# Films that contain platinum and their surface energy and mean nearest-neighbour distance

We calculated the surface energy and mean nearest-neighbour distance of 8 films that contain platinum with MACE-MPA-0. The runs were done in MACE 0.3.16. The table shows the results.

```
crystal       crystal structure    film  surface energy (J/m²)  mean nearest-neighbour distance (Å)
Pt2Ge(10-10)              P-62m  11.8 Å                  1.221                                 2.50
HgPd2Pt(010)               C2/m   5.8 Å                  1.269                                 2.73
NbPt2(001)                 Immm   8.5 Å                  1.998                                 2.83
PtP2(001)                  Pa-3  11.4 Å                  1.252                                 2.25
PdPtSi2(010)             Pmn2_1  11.1 Å                  1.485                                 2.43
CuPt3(110)                 Pmmm   6.8 Å                  1.457                                 2.71
Pd2Pt(0001)               P-3m1  20.2 Å                  1.472                                 2.79
PtIrO4(010)                Cmmm   9.7 Å                  1.149                                 1.99
```

The mean nearest-neighbour distance ranges from 1.99 Å for PtIrO4(010) to 2.83 Å for NbPt2(001). The surface energy and the mean nearest-neighbour distance tend to rise together. A higher surface energy mostly goes with a larger mean nearest-neighbour distance. PdPtSi2(010) is an exception. Its surface energy is higher than that of HgPd2Pt(010) (1.485 J/m² against 1.269 J/m²). But its mean nearest-neighbour distance is smaller: 2.43 Å against 2.73 Å.